**A table of crystals of four elements with their volume per atom, formation energy and density of states near the Fermi level**

In this exercise we look at 8 crystals of four elements. For each one, the volume per atom, formation energy and density of states near the Fermi level were calculated with PBEsol, using VASP.

| crystal | structure | volume per atom (Å³) | formation energy (eV/atom) | DOS within 0.2 eV of the Fermi level (states/eV per atom) |
|---|---|---|---|---|
| ZrNbPb2O6 | Pmm2 | 13.9 | -2.309 | 0.29 |
| Sr2FeSO6 | Fm-3m | 10.8 | -1.890 | 0.44 |
| LiInCo2O4 | C2/m | 9.8 | -1.196 | 0.34 |
| ZrIr3Si3Ge | Pm | 15.5 | -0.617 | 0.32 |
| TiNi3Si3Ge | Pm | 13.0 | -0.423 | 0.54 |
| Al3CuPtRu | Pmmm | 15.9 | -0.327 | 0.36 |
| Zn3InAs2P | P-6m2 | 20.5 | -0.029 | 0.44 |
| TaSi3Ge2C2 | Pm | 15.4 | 0.253 | 0.29 |

If we sort the crystals by density of states near the Fermi level, the formation energy values come out in no recognisable order.